**Elastic constant C13 and Young's modulus for a set of crystals that contain potassium**

The table lists elastic constant C13 and Young's modulus for 16 crystals that contain potassium. All values were calculated with r2SCAN in the unnamed plane-wave code. Whether each of these crystals can be made is not shown by such calculations, and some are known only on paper.

| crystal | structure | C13 (GPa) | Young's modulus (GPa) |
|---|---|---|---|
| KGeSb | P6_3mc | 14.7 | 46 |
| RbKBr2 | P4/mmm | 6.4 | 24 |
| Rb2KTa2NbO9 | P3m1 | 56.2 | 90 |
| Rb2KNb3O9 | P3m1 | 41.5 | 86 |
| Rb2KTa3O9 | P3m1 | 66.9 | 119 |
| K3NaTe2O8 | P-3m1 | 11.8 | 40 |
| KMgBi | P4/nmm | 12.3 | 36 |
| K2PdC2 | P-3m1 | 11.4 | 42 |
| ThK2F6 | P-62m | 24.8 | 57 |
| KNa2CuO2 | I4mm | 36.8 | 21 |
| K4BrCl3 | R-3m | 14.1 | 25 |
| KNaTa2O6 | P4/mmm | 79.7 | 314 |
| KLaSn2O6 | P4/mmm | 101.1 | 241 |
| KInSe2 | R-3m | 22.6 | 55 |
| K3NaSe2O8 | P-3m1 | 13.4 | 52 |
| K4CdAs2 | R-3m | 7.4 | 20 |

- KNaTa2O6 has the highest Young's modulus in the table, at 314 GPa. K4CdAs2 has the lowest, at 20 GPa.
- Where the Young's modulus is higher, the elastic constant C13 is usually higher as well.
- Compare K2PdC2 (Young's modulus 42 GPa, elastic constant C13 11.4 GPa) with KNa2CuO2 (Young's modulus 21 GPa, elastic constant C13 36.8 GPa). K2PdC2 has the higher Young's modulus, yet the lower elastic constant C13.
- The mean Young's modulus is 174 GPa for the 3 crystals that contain tantalum and 57 GPa for all others.